We calculated the volume per atom and density for 9 crystals that contain germanium, using PBE in VASP, and collected the results in the table that follows. The mean atomic mass isn't a result of the calculations. It follows directly from the formula.

| crystal | volume per atom (Å³) | density (g/cm³) | mean atomic mass (u) |
|---|---|---|---|
| SiGe2Pb (I-42d) | 26.8 | 5.886 | 95 |
| SiGe5 (P-62m) | 23.1 | 4.678 | 65 |
| CaGe2 (CdI2 type) | 23.6 | 4.347 | 62 |
| MgIn2GeO6 (P-6m2) | 12.3 | 5.710 | 42 |
| BaZrAl4Si2Ge2 (P2/m) | 21.5 | 4.147 | 54 |
| Y2GeO5 (C2/c) | 14.6 | 4.706 | 41 |
| Si4Ge2PbC3 (P3m1) | 15.4 | 5.383 | 50 |
| Pd2SiGe (Pmc2_1) | 15.8 | 8.226 | 78 |
| Hf3TiSi2Ge2 (Fmmm) | 17.7 | 9.194 | 98 |

SiGe2Pb comes out with the largest volume per atom in the table, 26.8 Å³, while MgIn2GeO6 has the smallest, 12.3 Å³. Looking across the table, a larger volume per atom tends to come with a higher mean atomic mass. Compare CaGe2 with Hf3TiSi2Ge2. The volume per atom is larger for CaGe2 (23.6 Å³ against 17.7 Å³), but the mean atomic mass of CaGe2 is lower (62 u against 98 u). We see the same kind of exception again with BaZrAl4Si2Ge2 and Pd2SiGe. Here BaZrAl4Si2Ge2 has the larger volume per atom, 21.5 Å³ against 15.8 Å³ for Pd2SiGe, so you might expect its mean atomic mass to follow, but the mean atomic mass of BaZrAl4Si2Ge2 is lower, at 54 u compared with 78 u.